# Screening results: formation energy and minimum direct gap for crystals of space group C222

For this screening we calculated the formation energy and minimum direct gap of 14 crystals of space group C222 using r2SCAN as implemented in the unnamed code, and the results are collected in the table.

| crystal | formation energy (eV/atom) | minimum direct gap (eV) |
|---|---|---|
| Si2CO6 | -2.2369 | 6.830 |
| Si2GeO6 | -2.5660 | 5.476 |
| TiSi2O6 | -3.0631 | 4.758 |
| ZrHfGe2O8 | -2.6555 | 3.678 |
| Zr2HfTiO8 | -3.6047 | 3.451 |
| TiC2O6 | -1.6126 | 3.208 |
| Al5InP6 | -0.6803 | 1.979 |
| TiPb2O6 | -1.3966 | 1.896 |
| Al5InAs6 | -0.5874 | 1.856 |
| Al5InSb6 | -0.2624 | 1.468 |
| Ga2InN3 | -0.4134 | 1.081 |
| Sn9Pb3O16 | -1.2794 | 0.609 |
| Cr2MoGe6 | 0.1588 | 0.335 |
| AlGa2In3Sb6 | -0.2296 | 0.310 |

As a rule, though not without exceptions, a crystal with a larger minimum direct gap in this table has a lower formation energy. Not every crystal fits, though. Si2CO6 has a minimum direct gap of 6.830 eV against 3.451 eV for Zr2HfTiO8, but its formation energy, at -2.2369 eV/atom, is higher than the -3.6047 eV/atom of Zr2HfTiO8.